# Results for films with (001) faces: net spin moment per atom and density of states near the Fermi level

The following table contains calculated values of the net spin moment per atom and density of states near the Fermi level for 15 films with (001) faces. The calculations were performed in VASP with r2SCAN. The geometries were taken from an earlier relaxation with PBEsol.

| crystal | crystal structure | film | net moment per atom (μB) | DOS within 0.2 eV of the Fermi level (states/eV per atom) |
|---|---|---|---|---|
| Co3Ni2(001) | C2/m | 7.7 Å | 1.417 | 1.005 |
| NiCu(001) | C2/m | 3.8 Å | 0.299 | 0.980 |
| MnFe2(001) | Fmmm | 11.9 Å | 1.902 | 0.925 |
| Co3Ni2Pt(001) | – | 10 Å, Co at the surface | 1.271 | 0.903 |
| CoPd(001) | C2/m | 17.5 Å | 1.171 | 0.810 |
| NiPd3(001) | C2/c | 4.4 Å | 0.493 | 0.782 |
| CoCu2(001) | I4/mmm | 11.0 Å | 0.607 | 0.711 |
| FeNi(001) | C2/m | 17.0 Å | 1.786 | 0.692 |
| TiAu2(001) | I4/mmm | 16.9 Å | 0.263 | 0.676 |
| Fe2As(001) | P4/nmm | 11.6 Å | 1.684 | 0.645 |
| CoCu5(001) | P2/m | 6.2 Å | 0.309 | 0.490 |
| Fe2CoPt(001) | Cmcm | 6.1 Å | 2.180 | 0.439 |
| CrSb2(001) | Pnnm | 7.8 Å | 1.087 | 0.425 |
| FeB(001) | Pnma | 5.9 Å | 1.094 | 0.391 |
| Ti3O5(001) | Cmcm | 9.9 Å | 0.084 | 0.341 |

At 1.005 states/eV per atom, the density of states near the Fermi level of Co3Ni2(001) is the highest in this set. That of Ti3O5(001), at 0.341 states/eV per atom, is the lowest. Comparing density of states near the Fermi level with net spin moment per atom across the table does not reveal a consistent trend. The 5 crystals that contain nickel have a mean density of states near the Fermi level of 0.872 states/eV per atom, compared with 0.585 states/eV per atom for the remaining crystals.